# Films that contain titanium and their surface energy, electron affinity and minimum direct gap

I ran PBE calculations in GPAW for 13 films that contain titanium. The table gives their surface energy, electron affinity and minimum direct gap.

```
crystal         crystal structure    film  surface energy (J/m²)  electron affinity (eV)  minimum direct gap (eV)
TiSi2O6(001)                 C2/c   5.0 Å                   1.71                    6.68                     0.60
TiO2(001)                    Pbcn   7.4 Å                   1.13                    4.48                     2.15
Ti2N2O(110)                Cmc2_1   5.2 Å                   1.11                    2.66                     2.24
Sr2HfTiO6(100)               I4/m   8.5 Å                   1.06                    3.11                     2.91
Mg2Ti3O8(100)                C2/m  14.6 Å                   0.71                    3.19                     2.69
TiSiO4(100)                Pmn2_1   5.7 Å                   0.66                    4.48                     2.89
TiSnO4(100)                 I-4m2   5.8 Å                   0.64                    4.25                     2.31
HfTiO4(100)                Pmn2_1   7.8 Å                   0.46                    3.48                     3.91
ZrTiO4(110)                Pmc2_1   3.6 Å                   0.35                    3.70                     3.68
Ti2SiTe6(010)                C2/m   7.3 Å                   0.30                    4.75                     0.45
TiCu4S4(001)                I-42m  16.0 Å                   0.26                    4.60                     1.46
TiSnS4(110)                  Imma  10.2 Å                   0.22                    5.42                     0.85
Rb2TiCl6(111)               Fm-3m  17.7 Å                   0.05                    4.49                     2.23
```

Crystals with a larger minimum direct gap mostly have a smaller electron affinity. It is a tendency, not a strict rule. ZrTiO4(110) and Ti2N2O(110) go against this. ZrTiO4(110) has the larger minimum direct gap, 3.68 eV against 2.24 eV. Yet its electron affinity is larger, 3.70 eV against 2.66 eV. 9 crystals in the table contain oxygen. Their mean minimum direct gap is 2.60 eV, against 1.25 eV for the others.